### Crystals that contain arsenic and their band gap, density and mean nearest-neighbour distance

The table holds 19 crystals that contain arsenic. It lists their band gap, density and mean nearest-neighbour distance. ABINIT was used to compute these with LDA. The mean atomic mass is a property of the formula. The calculations do not produce it. The band gaps here come from LDA. Such band gaps are usually smaller than measured ones. Not all of these crystals are known to be makeable. Calculations like these cannot decide that. Some exist only on paper.

| crystal | mean atomic mass (u) | band gap (eV) | density (g/cm³) | mean nearest-neighbour distance (Å) |
|---|---|---|---|---|
| YAs (rock salt) | 81.9 | 0.00 | 5.89 | 2.85 |
| SnAs (rock salt) | 96.8 | 0.00 | 7.05 | 2.84 |
| KZnAs (P6_3/mmc) | 59.8 | 0.46 | 4.07 | 2.74 |
| InAs (wurtzite) | 94.9 | 0.00 | 5.77 | 2.61 |
| In3AsP2 (I-4m2) | 80.2 | 0.24 | 5.22 | 2.54 |
| TaRuAs (half-Heusler) | 119.0 | 0.54 | 11.76 | 2.54 |
| YGaAs2 (P-4m2) | 77.1 | 0.00 | 4.77 | 2.54 |
| In4AsP3 (P-43m) | 78.4 | 0.34 | 5.14 | 2.54 |
| Al4SbAs3 (I-42m) | 56.8 | 1.03 | 3.99 | 2.46 |
| Al4GaAs5 (Imm2) | 55.2 | 1.31 | 4.13 | 2.43 |
| AlGa2As3 (P3m1) | 65.2 | 0.78 | 4.91 | 2.43 |
| Al2InAsP2 (I-4m2) | 50.9 | 1.38 | 3.81 | 2.40 |
| Al2GaAsP2 (I-4m2) | 43.4 | 1.36 | 3.51 | 2.36 |
| Ga2AsP (I-42d) | 61.3 | 1.18 | 4.92 | 2.36 |
| Al3As2N (I-4m2) | 40.8 | 0.29 | 3.95 | 2.19 |
| AlB2AsP2 (I-4m2) | 30.9 | 0.42 | 3.51 | 2.06 |
| B3AsP2 (P3m1) | 28.2 | 1.01 | 3.93 | 1.95 |
| BAs (Fmm2) | 42.9 | 0.00 | 3.94 | 1.93 |
| BAsO4 (I-4) | 25.0 | 4.72 | 3.75 | 1.50 |

The mean nearest-neighbour distance ranges from 1.50 Å to 2.85 Å. The low end is BAsO4. The high end is YAs. The mean nearest-neighbour distance mostly grows with the mean atomic mass. A few crystals may break this pattern. An exception: In3AsP2 has a mean atomic mass of 80.2 u, above the 59.8 u of KZnAs. Its mean nearest-neighbour distance, 2.54 Å, is smaller than the 2.74 Å of KZnAs.